Here we look at 17 crystals of space group Cm. Their longitudinal speed of sound, transverse speed of sound and volume per atom, given in the table, come from calculations with PET-MAD-S 1.6 carried out in UPET 0.3.1.

```
crystal         longitudinal speed of sound (km/s)  transverse speed of sound (km/s)  volume per atom (Å³)
Ge4Sn4Te7Se                                   2.83                              1.66                  30.4
Mg2ZnCd2Hg3Te8                                3.09                              1.51                  34.0
Ir3Te5Se                                      3.87                              2.16                  23.6
Ga6Sb5As                                      4.12                              2.39                  27.8
Ga2BiN3                                       5.03                              2.69                  13.7
Al2Ga4SbAs3P2                                 5.22                              3.02                  22.9
Sc4AsN3                                       5.66                              2.67                  17.1
Zr4Si3Ge5                                     5.72                              3.46                  17.8
Al6GaAs6P                                     5.74                              3.30                  22.6
TaNbAsN                                       6.14                              3.64                  14.0
Al8As5P3                                      6.30                              3.62                  22.0
Ta2Nb2N5                                      6.57                              3.59                  11.2
SiGe4C7                                       6.62                              3.62                  12.1
GaSi11                                        6.67                              3.71                  15.5
W3MoSi7Ge                                     6.72                              4.26                  13.5
ScGa5N6                                       7.30                              4.02                  11.9
GaB3P4                                        9.10                              5.67                  13.5
```

The volume per atom is largest for Mg2ZnCd2Hg3Te8, at 34.0 Å³, and smallest for Ta2Nb2N5, at 11.2 Å³. If we order the crystals by volume per atom, the longitudinal speed of sound mostly decreases along the list, so a larger volume per atom tends to come with a lower longitudinal speed of sound.

One exception is Al8As5P3 compared with Ga2BiN3. Its volume per atom of 22.0 Å³ exceeds the 13.7 Å³ of Ga2BiN3, while its longitudinal speed of sound of 6.30 km/s is higher than the 5.03 km/s of Ga2BiN3. The crystals Ga2BiN3 and GaB3P4 have nearly the same volume per atom, 13.7 Å³ and 13.5 Å³, yet their longitudinal speed of sound differs clearly: 5.03 km/s against 9.10 km/s. Taking the 3 crystals that contain tellurium as one group, we find a mean volume per atom of 29.3 Å³, and for all other crystals 16.8 Å³.